The table below lists the formation energy, effective electron mass and effective hole mass of 9 crystals that contain bromine. All values were calculated with rev-vdW-DF2 in CP2K.

<table>
<tr><th>crystal</th><th>structure</th><th>formation energy (eV/atom)</th><th>electron mass (mₑ)</th><th>hole mass (mₑ)</th></tr>
<tr><td>Na6BrCl5</td><td>Cmmm</td><td>−1.99</td><td>0.4</td><td>1.322</td></tr>
<tr><td>SrCaBrCl3</td><td>R3m</td><td>−2.57</td><td>0.4</td><td>1.034</td></tr>
<tr><td>SrCaBr2Cl2</td><td>R3m</td><td>−2.49</td><td>0.3</td><td>0.928</td></tr>
<tr><td>BaGeBr4</td><td>P4/nmm</td><td>−1.64</td><td>0.4</td><td>0.879</td></tr>
<tr><td>SrCaBr3Cl</td><td>R3m</td><td>−2.41</td><td>0.3</td><td>0.875</td></tr>
<tr><td>Sr2H2BrCl</td><td>P4mm</td><td>−1.66</td><td>0.5</td><td>0.839</td></tr>
<tr><td>SrCaBr4</td><td>R-3m</td><td>−2.35</td><td>0.3</td><td>0.793</td></tr>
<tr><td>Bi4Se4IBr3</td><td>Pm</td><td>−0.64</td><td>0.3</td><td>0.757</td></tr>
<tr><td>K3BaSe2Br</td><td>P4/mmm</td><td>−1.53</td><td>0.3</td><td>0.478</td></tr>
</table>

Of the crystals in the table, Bi4Se4IBr3 has the highest formation energy, at −0.64 eV/atom, and SrCaBrCl3 has the lowest, at −2.57 eV/atom. In most cases, a larger effective hole mass goes together with a lower formation energy. Comparing BaGeBr4 with SrCaBr4 shows an exception. The effective hole mass of BaGeBr4 is larger (0.879 mₑ against 0.793 mₑ), while its formation energy is higher (−1.64 eV/atom against −2.35 eV/atom). The 4 crystals that contain calcium have a mean formation energy of −2.46 eV/atom. For the others, the mean is −1.49 eV/atom.